We calculated the density of states near the Fermi level and maximum atomic spin moment of 8 point defects in crystals that contain oxygen with r2SCAN, using VASP. The results are shown in the table below. Before these calculations, the crystal structures had been relaxed with PBEsol.

| crystal | crystal structure | defect | DOS within 0.4 eV of the Fermi level (states/eV per atom) | max. spin moment of an atom (μB) |
|---|---|---|---|---|
| Fe3O4 | Fd-3m | Ni-doped, cell of 28 atoms | 0.56 | 4.07 |
| VO2 | P4_2/mnm | Ta-doped, cell of 24 atoms | 0.38 | 1.31 |
| VClO | – | 25% S, sheet | 0.38 | 1.76 |
| NdBi2BrO4 | P4/mmm | Ge-doped, cell of 32 atoms | 0.41 | 2.55 |
| Al2NiO4 | spinel | Ag-doped, cell of 28 atoms | 0.33 | 1.81 |
| V2CO2 | – | Fe-doped, sheet, cell of 20 atoms | 0.48 | 3.18 |
| HfTiV2O8 | Cmm2 | Ti-on-V antisite (site 1 of 2), cell of 24 atoms | 0.26 | 1.11 |
| SrNi4O8 | R-3m | F-doped, cell of 26 atoms | 0.38 | 1.49 |

Of all the crystals in the table, Ni-doped Fe3O4 has the largest maximum atomic spin moment, at 4.07 μB, and the Ti-on-V antisite in HfTiV2O8 has the smallest maximum atomic spin moment, at 1.11 μB. Comparing any two crystals in the table, the one with the higher density of states near the Fermi level will usually have the larger maximum atomic spin moment too. This is a general pattern rather than a rule without exceptions. One exception is given by Ta-doped VO2 and Ag-doped Al2NiO4, with values of density of states near the Fermi level of 0.38 states/eV per atom and 0.33 states/eV per atom and values of maximum atomic spin moment of 1.31 μB and 1.81 μB. Here the crystal with the higher density of states near the Fermi level, Ta-doped VO2, has the smaller maximum atomic spin moment.